# Calculated volume per atom, shear modulus and longitudinal speed of sound for crystals that contain vanadium

Calculations with PET-OMat-S in UPET give the volume per atom, shear modulus and longitudinal speed of sound shown here. The set holds 16 crystals that contain vanadium.

```
crystal     structure  volume per atom (Å³)  shear modulus (GPa)  longitudinal speed of sound (km/s)
TiTaVC3          P3m1                 10.17               185.36                               7.795
VRe3P4           Pmm2                 13.95               105.79                               5.790
VPt2Si3        Pmc2_1                 14.55                79.45                               5.240
Nb2V3WC3           R3                 12.31                97.35                               6.499
Li2VO3             Cc                  8.81                79.45                               7.722
HfTa2VO8         C222                 13.48                53.39                               5.514
ZrV3Si4            Pm                 14.39                85.49                               7.281
Hf3VO8           Pmmm                 10.49               107.59                               6.529
V2Co3Cu3         C2/m                 11.53                77.92                               5.844
VSi4C5            R3m                 10.72               126.96                              10.370
VPdTe2S2         P2/m                 22.50                21.30                               3.243
TiVC             P3m1                 11.98                59.86                               7.039
VMoH               Cm                 10.59                64.60                               6.161
VMoN2            Imm2                  9.40               208.28                               9.069
Ti2V2Si3Ge       Pmmm                 14.21                49.43                               6.332
Ti2TaVO8         Pmmm                 11.14                84.14                               7.465
```

Crystals with a higher longitudinal speed of sound mostly have a smaller volume per atom. The trend is not strict. Not every crystal fits. ZrV3Si4 has a higher longitudinal speed of sound than V2Co3Cu3 (7.281 km/s against 5.844 km/s), but a larger volume per atom (14.39 Å³ against 11.53 Å³). VPdTe2S2 has the largest volume per atom in the table, at 22.50 Å³. Li2VO3 has the smallest volume per atom, at 8.81 Å³.